### Computed effective electron mass and effective hole mass for a set of crystals with the cubic perovskite structure

For 7 crystals with the cubic perovskite structure, we report the effective electron mass and effective hole mass as obtained from calculations with WC, run in FLEUR MaX-R8.1. The crystal structures used here had already been relaxed with PBEsol before these calculations were run. The column with the mean atomic mass is taken from the formula of each crystal rather than from the calculations.

| crystal | electron mass (mₑ) | hole mass (mₑ) | mean atomic mass (u) |
|---|---|---|---|
| CsMgF3 | 0.43 | 1.256 | 42.84 |
| KSnF3 | 0.39 | 0.213 | 42.96 |
| RbSnF3 | 0.37 | 0.212 | 52.23 |
| RbCaBr3 | 0.35 | 1.320 | 73.05 |
| KPbCl3 | 0.25 | 0.172 | 70.53 |
| RbPbBr3 | 0.19 | 0.130 | 106.48 |
| RbCdBr3 | 0.15 | 0.474 | 87.52 |

Across the table, crystals with a larger effective electron mass tend to have a lower mean atomic mass, although the trend is not strict. An example that runs the other way is RbCaBr3, whose effective electron mass of 0.35 mₑ is larger than the 0.25 mₑ of KPbCl3, while its mean atomic mass, 73.05 u, is higher than the 70.53 u found for KPbCl3.